## Crystals of space group P4/mmm compared by Fermi velocity and density of states near the Fermi level

We calculate the Fermi velocity and density of states near the Fermi level of 9 crystals of space group P4/mmm with optB86b-vdW, using VASP, and collect the results in the table below. The structures come from a prior relaxation with PBE. The calculations do not produce the mean atomic mass, which follows from the chemical formula.

```
crystal	mean Fermi velocity (×10⁵ m/s)	DOS within 0.2 eV of the Fermi level (states/eV per atom)	mean atomic mass (u)
VCoSi2	2.0	0.873	42
Al2NiCu	9.0	0.237	44
CoMoSi2	3.9	0.729	53
NaGaTeSe	2.9	0.716	75
Mg2NiAu	6.8	0.453	76
GaCuTeSe	7.0	0.452	85
GaAgTeSe	7.9	0.444	96
TaNbRu2	4.0	0.870	119
GaHgTeSe	7.9	0.424	119
```

In most cases, the crystal with the higher density of states near the Fermi level has the lower Fermi velocity. TaNbRu2 departs from this trend: its density of states near the Fermi level is higher than that of NaGaTeSe (0.870 states/eV per atom against 0.716 states/eV per atom), yet its Fermi velocity is higher (4.0 ×10⁵ m/s against 2.9 ×10⁵ m/s). VCoSi2 has the highest density of states near the Fermi level in the table (0.873 states/eV per atom), and Al2NiCu has the lowest density of states near the Fermi level (0.237 states/eV per atom).